Density and mean nearest-neighbour distance of crystals that contain potassium

Calculations with rVV10, run in VASP 6.6.1, provide the density and mean nearest-neighbour distance of the 6 crystals that contain potassium in the table below. The calculations do not produce the mean atomic mass. It follows from the formula.

| crystal | mean atomic mass (u) | density (g/cm³) | mean nearest-neighbour distance (Å) |
|---|---|---|---|
| K2ZnCdBi2 (P-6m2) | 112 | 5.2 | 3.17 |
| K2ZnCdSb2 (P-6m2) | 83 | 4.1 | 3.08 |
| K2ZnCdAs2 (P-6m2) | 68 | 3.9 | 2.92 |
| K2ZnCdP2 (P-6m2) | 53 | 3.3 | 2.82 |
| KYS2 (R-3m) | 48 | 3.1 | 2.88 |
| KGaO2 (R-3m) | 35 | 4.6 | 2.23 |

When we move to crystals whose mean nearest-neighbour distance is larger, the mean atomic mass mostly becomes higher too. KYS2 runs against this tendency: its mean nearest-neighbour distance is larger than that of K2ZnCdP2 (2.88 Å against 2.82 Å), yet its mean atomic mass is lower (48 u against 53 u). The series K2ZnCdP2 2.82 Å, K2ZnCdAs2 2.92 Å, K2ZnCdSb2 3.08 Å, K2ZnCdBi2 3.17 Å replaces one element by heavier members of its group, and the mean nearest-neighbour distance rises at every step.